## Crystals of four elements and their calculated mean nearest-neighbour distance, band gap and effective hole mass

Table 1 gives calculated values of mean nearest-neighbour distance, band gap and effective hole mass for 7 crystals of four elements. The calculations used PBEsol and were run in the unnamed code. The mean atomic mass is not a calculated result. It follows directly from the chemical formula.

```
crystal,structure,mean nearest-neighbour distance (Å),band gap (eV),hole mass (mₑ),mean atomic mass (u)
Zr2HfSi3O12,P2,1.7147,4.788,2.415,35
GdY3Al4O12,Pm,1.9717,3.668,1.045,36
Ba2Ti3SnO9,P4/mmm,2.1282,1.381,1.194,45
CdHBrO,P6_3mc,1.7543,1.551,1.052,52
AlInAsP,Pm,2.4494,1.032,0.179,62
Al3In2As4P,Imm2,2.4614,0.761,0.351,64
Ga3In4AsP6,Cm,2.4284,0.733,0.133,66
```

Zr2HfSi3O12 shows the largest band gap in the table, with 4.788 eV. Ga3In4AsP6 lies at the other end, with 0.733 eV. In most cases, a higher mean atomic mass goes with a smaller band gap. One exception concerns CdHBrO and Ba2Ti3SnO9. Of the two, CdHBrO has the higher mean atomic mass, at 52 u compared with 45 u. Its band gap of 1.551 eV is nevertheless larger than the 1.381 eV found for Ba2Ti3SnO9. PBEsol tends to underestimate band gaps relative to measurement.